Numerical experiment: outward shift of the neighbours, defect formation energy and maximum shift of a host atom of point defects in crystals that contain germanium

In this experiment 7 point defects in crystals that contain germanium were calculated with PBE in SIESTA, and their outward shift of the neighbours, defect formation energy and maximum shift of a host atom are set out below.

```json
[
  {"crystal": "MgGeN2", "crystal structure": "R3m", "defect": "N vacancy (next to 3 Ge and 1 Mg), cell of 27 atoms", "mean outward shift of neighbours (Å)": -0.007, "defect formation energy (eV)": 2.471, "max. shift of a host atom (Å)": 0.05},
  {"crystal": "SiGe2Pb3", "crystal structure": "P3m1", "defect": "Pb vacancy (next to 4 Ge), cell of 23 atoms", "mean outward shift of neighbours (Å)": -0.916, "defect formation energy (eV)": 0.652, "max. shift of a host atom (Å)": 3.18},
  {"crystal": "Si3Ge5", "crystal structure": "P-43m", "defect": "Si vacancy, cell of 31 atoms", "mean outward shift of neighbours (Å)": -0.265, "defect formation energy (eV)": 2.622, "max. shift of a host atom (Å)": 0.37},
  {"crystal": "GeSb2Te3Se", "crystal structure": "–", "defect": "Ge vacancy, sheet, cell of 27 atoms", "mean outward shift of neighbours (Å)": 0.019, "defect formation energy (eV)": 1.509, "max. shift of a host atom (Å)": 0.23},
  {"crystal": "Si3Ge5Sn2", "crystal structure": "I-4m2", "defect": "Sn vacancy, cell of 29 atoms", "mean outward shift of neighbours (Å)": -0.393, "defect formation energy (eV)": 2.049, "max. shift of a host atom (Å)": 0.44},
  {"crystal": "Na6GeSe", "crystal structure": "P-6m2", "defect": "Na vacancy (11-fold site), cell of 23 atoms", "mean outward shift of neighbours (Å)": -0.284, "defect formation energy (eV)": 0.004, "max. shift of a host atom (Å)": 0.97},
  {"crystal": "Hf2GeSnO8", "crystal structure": "Cmm2", "defect": "Hf vacancy (site 2 of 2), cell of 23 atoms", "mean outward shift of neighbours (Å)": 0.110, "defect formation energy (eV)": 15.924, "max. shift of a host atom (Å)": 0.17}
]
```

The outward shift of the neighbours and the maximum shift of a host atom broadly run against each other: crystals whose outward shift of the neighbours is larger mostly have a smaller maximum shift of a host atom. The Ge vacancy in GeSb2Te3Se and the N vacancy in MgGeN2 do not fit the pattern. With 0.019 Å, the Ge vacancy in GeSb2Te3Se has a larger outward shift of the neighbours than the N vacancy in MgGeN2 with -0.007 Å, yet the maximum shift of a host atom of the Ge vacancy in GeSb2Te3Se (0.23 Å) is larger than that of the N vacancy in MgGeN2 (0.05 Å). Averaged over the 3 crystals that contain silicon, the outward shift of the neighbours is -0.525 Å, against -0.040 Å for the others.